### Computed shear modulus and band gap for a set of crystals that contain oxygen

For 6 crystals that contain oxygen, the table reports the shear modulus and band gap. All entries come from PBEsol calculations that we run in VASP.

| crystal | structure | shear modulus (GPa) | band gap (eV) |
|---|---|---|---|
| ZnWPb2O6 | Fm-3m | 50.1 | 2.584 |
| ZrSn3O8 | R-3 | 102.7 | 2.177 |
| Ba2NiWO6 | Fm-3m | 74.9 | 0.914 |
| ScInCu2O4 | P-3m1 | 41.6 | 0.729 |
| ZnCu3O4 | Pm-3m | 48.9 | 0.000 |
| TiRuO4 | I4_1md | 97.8 | 0.000 |

We find no clear trend linking the shear modulus to the band gap across these crystals.